The table lists the volume per atom, Poisson's ratio, longitudinal speed of sound and bulk modulus of 10 crystals of the Cu3Au type. All values were calculated with PBEsol in VASP.

| crystal | volume per atom (Å³) | Poisson's ratio | longitudinal speed of sound (km/s) | bulk modulus (GPa) |
|---|---|---|---|---|
| ZnAg3 | 15.989 | 0.37 | 4.0 | 116.3 |
| Pd3Ir | 14.345 | 0.33 | 5.1 | 249.2 |
| MnPt3 | 14.512 | 0.32 | 4.6 | 251.1 |
| TaRu3 | 14.320 | 0.30 | 6.0 | 307.0 |
| TiPt3 | 14.810 | 0.30 | 5.0 | 267.7 |
| Co3Pt | 11.708 | 0.29 | 5.4 | 236.3 |
| Mg3Al | 20.627 | 0.28 | 6.3 | 46.6 |
| Zr3Al | 20.294 | 0.27 | 5.5 | 106.2 |
| SrLa3 | 37.165 | 0.25 | 2.7 | 23.3 |
| BaIn3 | 29.609 | 0.24 | 3.2 | 36.6 |

- The highest bulk modulus belongs to TaRu3 (307.0 GPa). The lowest bulk modulus belongs to SrLa3 (23.3 GPa).
- Crystals with a larger volume per atom mostly have a lower bulk modulus. There are exceptions.
- One exception is TiPt3. It has a larger volume per atom than Co3Pt (14.810 Å³ against 11.708 Å³), but its bulk modulus is higher (267.7 GPa against 236.3 GPa).
- The 3 crystals that contain platinum have a mean bulk modulus of 251.7 GPa. The others have a mean of 126.5 GPa.